For this part of the work we calculated the degree of spin polarisation near the Fermi level, formation energy and maximum atomic spin moment of 7 crystals that contain cobalt, using PBEsol as implemented in GPAW, and the results are collected in the table below.

| crystal | degree of spin polarisation (%) | formation energy (eV/atom) | max. spin moment of an atom (μB) |
|---|---|---|---|
| CoNi2Ir3Si3 (I-4m2) | 27 | -0.01 | 0.8 |
| CoCu5 (C2/m) | 59 | 0.12 | 1.3 |
| CaCoSeO (Cmcm) | 20 | -1.32 | 1.4 |
| BaCo3O4 (Cmmm) | 78 | -1.18 | 1.4 |
| Co7W (P4/mmm) | 57 | 0.00 | 1.9 |
| FeCo3Ni3Pt (P4mm) | 60 | -0.04 | 2.7 |
| Al2FeCo4W (R-3m) | 18 | -0.26 | 2.8 |

Within this set, the degree of spin polarisation near the Fermi level does not follow the formation energy in any recognisable way. The degree of spin polarisation near the Fermi level ranges from 18 % for Al2FeCo4W up to 78 % for BaCo3O4.